For 19 crystals that contain arsenic, the table lists maximum zone-centre phonon frequency without LO shift, formation energy and mean nearest-neighbour distance as calculated at the SevenNet-0+D3(BJ) level in SevenNet.

| crystal | max. phonon at Γ, no LO shift (cm⁻¹) | formation energy (eV/atom) | mean nearest-neighbour distance (Å) |
|---|---|---|---|
| BaInAs (P3m1) | 133 | -0.7346 | 2.9767 |
| Bi5AsTe5Se4 (P3m1) | 173 | -0.2699 | 2.9634 |
| Sb3AsTe3Se3 (R3m) | 193 | -0.1696 | 2.8848 |
| CaInAs (P3m1) | 179 | -0.6803 | 2.8322 |
| In2BiAs (P-4m2) | 191 | -0.0012 | 2.7384 |
| AuBiAsI (R3m) | 250 | -0.0706 | 2.6399 |
| ScNbAs2 (P-6m2) | 239 | -0.9681 | 2.6245 |
| In5As4P (R3m) | 314 | -0.1655 | 2.6082 |
| GaIn6As6P (Imm2) | 303 | -0.1821 | 2.5870 |
| In8As3P5 (Pm) | 330 | -0.1666 | 2.5575 |
| Mg2AsBr (R3m) | 315 | -0.8101 | 2.5455 |
| AlGaSbAs (P3m1) | 311 | -0.2153 | 2.5249 |
| Ga5As4P (R3m) | 347 | -0.3268 | 2.4232 |
| AlGa4As4P (R3m) | 347 | -0.3539 | 2.4225 |
| Al5As4P (R3m) | 417 | -0.4617 | 2.4211 |
| AgAsNF (R3m) | 477 | -0.2560 | 2.1950 |
| LiAsO2 (P3m1) | 688 | -1.4270 | 1.9124 |
| Lu2AsPO8 (I-4m2) | 1004 | -2.8289 | 1.7325 |
| Sc2AsPO8 (I-4m2) | 1009 | -2.6708 | 1.7163 |

Crystals with a higher maximum zone-centre phonon frequency without LO shift mostly have a smaller mean nearest-neighbour distance. In8As3P5 goes against this. Its maximum zone-centre phonon frequency without LO shift is higher than that of AlGaSbAs (330 cm⁻¹ against 311 cm⁻¹), yet its mean nearest-neighbour distance is larger (2.5575 Å against 2.5249 Å). I find the largest value of maximum zone-centre phonon frequency without LO shift for Sc2AsPO8, 1009 cm⁻¹, and the smallest for BaInAs, 133 cm⁻¹. The series Al5As4P 417 cm⁻¹, Ga5As4P 347 cm⁻¹, In5As4P 314 cm⁻¹ changes only one element, down the group, and the maximum zone-centre phonon frequency without LO shift decreases each time.